Calculated values of band gap and electron affinity for 10 films that contain arsenic follow. Method: r2SCAN. Program: the unnamed code. All calculations use structures relaxed earlier with PBEsol.

\begin{tabular}{lrrrr}
\hline
crystal & crystal structure & film & band gap (eV) & electron affinity (eV) \\
\hline
RbCd4As3(11-20) & R-3m & 8.9 Å & 0.4 & 3.84 \\
AlInAs2(11-20) & R3m & 8.3 Å & 1.5 & 3.95 \\
Cd4As2S(11-20) & P3m1 & 4.4 Å & 2.1 & 3.34 \\
MgSnAs2(11-20) & R3m & 6.4 Å & 0.2 & 5.05 \\
AlGaInAs3(110) & C222\_1 & 16.5 Å & 0.5 & 4.32 \\
Al3SbAsP(010) & Cm & 8.2 Å & 1.3 & 4.25 \\
In2AsP(11-20) & R3m & 8.5 Å & 1.4 & 3.88 \\
In5As3N2(11-20) & R3m & 7.9 Å & 0.6 & 4.52 \\
In2AsN(11-20) & R3m & 3.9 Å & 1.6 & 3.82 \\
AlGa2BAs4(11-20) & P3m1 & 3.8 Å & 1.6 & 3.88 \\
\hline
\end{tabular}

A larger electron affinity tends to go with a smaller band gap. The tendency fails for AlInAs2(11-20) compared with RbCd4As3(11-20): electron affinity 3.95 eV against 3.84 eV, yet band gap 1.5 eV against 0.4 eV, so its band gap is larger despite its larger electron affinity.